Here you find calculated work function and density of states near the Fermi level for 12 films that contain silver. The method is PBEsol, and the program is Quantum ESPRESSO 7.5.

| crystal | crystal structure | film | work function (eV) | DOS within 0.2 eV of the Fermi level (states/eV per atom) |
|---|---|---|---|---|
| Li2Ag(0001) | – | 15 Å, Ag at the surface | 4.08 | 0.380 |
| Cu4Ag3Pt(11-20) | R3m | 5.4 Å | 4.47 | 0.390 |
| Zr4CuAg(100) | C2/m | 11.4 Å | 3.94 | 1.438 |
| Nb2Ag(001) | – | 10 Å, Ag at the surface | 4.54 | 1.035 |
| Ag3SeO2(101) | – | 8 Å, Se at the surface | 5.19 | 0.371 |
| ScAg(110) | – | 7 Å, Sc at the surface | 3.60 | 1.213 |
| CuAg(11-20) | P3m1 | 5.5 Å | 4.37 | 0.366 |
| CuAgSn(100) | I4/mmm | 8.2 Å | 4.40 | 0.391 |
| Mg2Ag(001) | I4/mmm | 10.1 Å | 3.43 | 0.323 |
| AgAu4(001) | C2/m | 12.3 Å | 5.04 | 0.292 |
| Ag3NO2(101) | – | 8 Å, N at the surface | 5.51 | 0.419 |
| Al3CuAg(11-20) | P3m1 | 8.4 Å | 4.52 | 0.333 |

The density of states near the Fermi level is highest for Zr4CuAg(100) (1.438 states/eV per atom) and lowest for AgAu4(001) (0.292 states/eV per atom). In this table, density of states near the Fermi level and work function show no clear relation.